### Table of band gap and effective electron mass: crystals of space group C2/m

The band gap and effective electron mass of 14 crystals of space group C2/m were computed with GPAW, using GLLB-SC, and are shown in the following table. The calculations used structures that had first been relaxed with PBEsol. The mean atomic mass in the table is not a result of the calculations. It follows directly from the formula.

\begin{tabular}{lrrr}
\hline
crystal & band gap (eV) & electron mass (mₑ) & mean atomic mass (u) \\
\hline
MgGeO3 & 5.3 & 0.39 & 29.0 \\
Ga2O3 & 4.6 & 0.29 & 37.5 \\
Zn3Sb2S2Cl8 & 4.4 & 0.86 & 52.5 \\
Be3CdF8 & 9.3 & 0.73 & 24.3 \\
K2MgHfO4 & 7.0 & 0.98 & 43.1 \\
Mg3CdF8 & 9.3 & 0.74 & 28.1 \\
Mg5ZnO6 & 6.4 & 0.41 & 23.6 \\
Mg3CdH2F6 & 8.2 & 1.69 & 25.1 \\
Sc2AlN3 & 1.9 & 0.37 & 26.5 \\
TiO2 & 5.0 & 2.84 & 26.6 \\
Al3InN4 & 3.4 & 0.30 & 31.5 \\
Ru3OsP8 & 0.8 & 0.62 & 61.8 \\
CdSn2PbS4 & 0.9 & 0.30 & 85.7 \\
GaIn3N4 & 0.8 & 0.10 & 58.8 \\
\hline
\end{tabular}

As a rule, the mean atomic mass is lower where the band gap is larger, though the rule is not strict. Compare K2MgHfO4 with Sc2AlN3. The band gap of K2MgHfO4 is larger (7.0 eV against 1.9 eV), while its mean atomic mass is higher (43.1 u against 26.5 u), contrary to the tendency.